The table below lists the outward shift of the neighbours and density of states near the Fermi level of 8 antimony vacancies, all calculated with r2SCAN in the unnamed code.

| crystal | crystal structure | defect | mean outward shift of neighbours (Å) | DOS within 0.4 eV of the Fermi level (states/eV per atom) |
|---|---|---|---|---|
| Ga4In2Sb3P3 | Pmm2 | Sb vacancy (site 2 of 2), cell of 23 atoms | −0.306 | 0.170 |
| AlIn5Sb4N2 | Pm | Sb vacancy (site 1 of 4), cell of 23 atoms | −0.247 | 0.225 |
| Cu3SbSe4 | Pmn2_1 | Sb vacancy, cell of 31 atoms | −0.092 | 0.577 |
| ThSbSe | P4/nmm | Sb vacancy, cell of 23 atoms | −0.082 | 0.496 |
| Mg6GaSb | Pmm2 | Sb vacancy, cell of 31 atoms | −0.059 | 0.396 |
| LaPd2Sb2 | P4/nmm | Sb vacancy (4-fold site), cell of 29 atoms | −0.010 | 0.430 |
| Cu2Sb | P4/nmm | Sb vacancy, cell of 23 atoms | −0.004 | 0.304 |
| In7Sb2As5 | Immm | Sb vacancy, cell of 27 atoms | 0.061 | 0.389 |

Of the crystals in the table, the Sb vacancy in In7Sb2As5 has the largest outward shift of the neighbours, 0.061 Å, and the Sb vacancy in Ga4In2Sb3P3 the smallest, −0.306 Å. For this set, the density of states near the Fermi level and the outward shift of the neighbours appear to be unrelated. The 3 crystals that contain indium have a mean outward shift of the neighbours of −0.164 Å. The others have a mean of −0.049 Å.